For this screening we calculated the change in volume per atom, distance to the site's neighbours and maximum gap near the Fermi level of 18 scandium-doped crystals using PBEsol as implemented in VASP 6.6.1, and the results are collected in the table.

<table>
<tr><th>crystal</th><th>crystal structure</th><th>defect</th><th>change in volume (%)</th><th>mean distance to neighbours (Å)</th><th>max. gap near the Fermi level (eV)</th></tr>
<tr><td>Mg2OsH6</td><td>Fm-3m</td><td>Sc-doped, cell of 72 atoms</td><td>0.06</td><td>2.298</td><td>3.00</td></tr>
<tr><td>InGaZnO4</td><td>R3m</td><td>Sc-doped, cell of 28 atoms</td><td>-0.80</td><td>2.142</td><td>1.48</td></tr>
<tr><td>Ba2ZrSnO6</td><td>P4/mmm</td><td>Sc-doped, cell of 30 atoms</td><td>1.20</td><td>2.792</td><td>1.81</td></tr>
<tr><td>SrHf2PbO6</td><td>I-42m</td><td>Sc-doped, cell of 40 atoms</td><td>-0.44</td><td>2.091</td><td>3.36</td></tr>
<tr><td>BaSrTi2O6</td><td>Cm</td><td>Sc-doped, cell of 30 atoms</td><td>2.18</td><td>2.070</td><td>2.13</td></tr>
<tr><td>ZrHf3O8</td><td>Pmm2</td><td>Sc-doped, cell of 24 atoms</td><td>0.08</td><td>2.092</td><td>4.33</td></tr>
<tr><td>HfTiO4</td><td>Pmc2_1</td><td>Sc-doped, cell of 24 atoms</td><td>3.73</td><td>2.036</td><td>3.01</td></tr>
<tr><td>LaAlO3</td><td>R-3c</td><td>Sc-doped, cell of 40 atoms</td><td>2.79</td><td>2.031</td><td>4.17</td></tr>
<tr><td>GaIn3O6</td><td>R3</td><td>Sc-doped, cell of 40 atoms</td><td>-0.51</td><td>2.139</td><td>1.58</td></tr>
<tr><td>AlN</td><td>wurtzite</td><td>Sc-doped, cell of 36 atoms</td><td>1.80</td><td>2.046</td><td>4.04</td></tr>
<tr><td>TiSiC2</td><td>P6_3mc</td><td>Sc-doped, cell of 32 atoms</td><td>1.32</td><td>2.129</td><td>0.67</td></tr>
<tr><td>Zr3HfO8</td><td>Pmm2</td><td>Sc-doped, cell of 24 atoms</td><td>-0.25</td><td>2.090</td><td>4.05</td></tr>
<tr><td>YNbO4</td><td>P2/c</td><td>Sc-doped, cell of 24 atoms</td><td>-2.46</td><td>2.268</td><td>3.30</td></tr>
<tr><td>Si4SnC5</td><td>P3m1</td><td>Sc-doped, cell of 40 atoms</td><td>-0.68</td><td>2.115</td><td>1.13</td></tr>
<tr><td>LuNiSb</td><td>half-Heusler</td><td>Sc-doped, cell of 24 atoms</td><td>-0.81</td><td>2.630</td><td>0.20</td></tr>
<tr><td>Al2GaN3</td><td>P3m1</td><td>Sc-doped, cell of 48 atoms</td><td>1.38</td><td>2.034</td><td>3.07</td></tr>
<tr><td>SrTiO3</td><td>cubic perovskite</td><td>Sc-doped, cell of 40 atoms</td><td>1.85</td><td>2.034</td><td>1.87</td></tr>
<tr><td>Al5GaN6</td><td>P3m1</td><td>Sc-doped, cell of 48 atoms</td><td>1.38</td><td>2.031</td><td>3.38</td></tr>
</table>

The change in volume per atom hardly separates Sc-doped InGaZnO4 from Sc-doped LuNiSb (-0.80 % against -0.81 %), while the distance to the site's neighbours does, at 2.142 Å and 2.630 Å. There is a general tendency for a larger change in volume per atom to come with a smaller distance to the site's neighbours, with some exceptions. Not every crystal fits, though. Sc-doped Ba2ZrSnO6 has a change in volume per atom of 1.20 % against -0.68 % for Sc-doped Si4SnC5, but its distance to the site's neighbours, at 2.792 Å, is larger than the 2.115 Å of Sc-doped Si4SnC5.